For 9 crystals that contain mercury I have put together the bulk modulus and elastic constant C13 below. None of these numbers are measured. They come from MACE-MPA-0 calculations run in MACE 0.3.16. Whether all of these crystals can be made is not something these calculations show. Some of them exist only on paper.

| crystal | bulk modulus (GPa) | C13 (GPa) |
|---|---|---|
| Hg2TeSe (P3m1) | 37.04 | 23.54 |
| Hg6TeSe2S3 (P3m1) | 41.20 | 27.20 |
| Zn3HgTe2SeS (P3m1) | 42.67 | 27.73 |
| Zn5HgTe6 (P3m1) | 44.53 | 25.42 |
| ZnHg2S3 (P3m1) | 52.39 | 35.82 |
| ZnHgS2 (R3m) | 57.13 | 37.18 |
| Be2CdHgS4 (P3m1) | 61.96 | 43.57 |
| MnCuHg2 (P4/mmm) | 83.18 | 79.10 |
| HgGeO3 (R-3c) | 166.59 | 90.22 |

The bulk modulus is highest for HgGeO3 (166.59 GPa) and lowest for Hg2TeSe (37.04 GPa). On the whole, the elastic constant C13 goes up with the bulk modulus: where the bulk modulus is higher, the elastic constant C13 is mostly higher too. An example that does not fit is Zn5HgTe6, whose bulk modulus of 44.53 GPa is higher than the 41.20 GPa of Hg6TeSe2S3, while its elastic constant C13, at 25.42 GPa, is lower than the 27.20 GPa of Hg6TeSe2S3. Among the 4 crystals that contain tellurium, the bulk modulus averages 41.36 GPa, while the other crystals average 84.25 GPa.